**Results for crystals that contain germanium: volume per atom and density**

Calculations with PBE in VASP 6.6.1 gave the volume per atom and density of the 8 crystals that contain germanium listed here. The mean atomic mass was not a result of the calculations. It followed directly from the formula. With PBE, calculated volumes usually came out slightly too large, and densities correspondingly slightly too low.

```
crystal             mean atomic mass (u)  volume per atom (Å³)  density (g/cm³)
GeSn2Pb3 (P3m1)                    155.3                 38.09            6.769
W2SiGe (Pmm2)                      117.1                 15.62           12.449
ZnGeTe2 (R-3m)                      98.3                 25.44            6.415
Co2PdRuGe2 (P-6m2)                  78.4                 13.46            9.675
Si3Ge4Sn (P-4m2)                    61.7                 23.69            4.323
FeCuGe2O6 (R3)                      36.1                 10.36            5.779
Mg4SiGe (R-3m)                      33.0                 21.70            2.524
SiGeN2 (I-42d)                      32.2                 12.35            4.329
```

Crystals with a higher mean atomic mass mostly had a higher density as well. Against this tendency, the density of GeSn2Pb3 (6.769 g/cm³) was lower than that of W2SiGe (12.449 g/cm³), even though its mean atomic mass was higher (155.3 u against 117.1 u). For GeSn2Pb3 the atoms were heavier on average than for W2SiGe, but they took up more room (38.09 Å³ against 15.62 Å³), and this made GeSn2Pb3 the less dense one.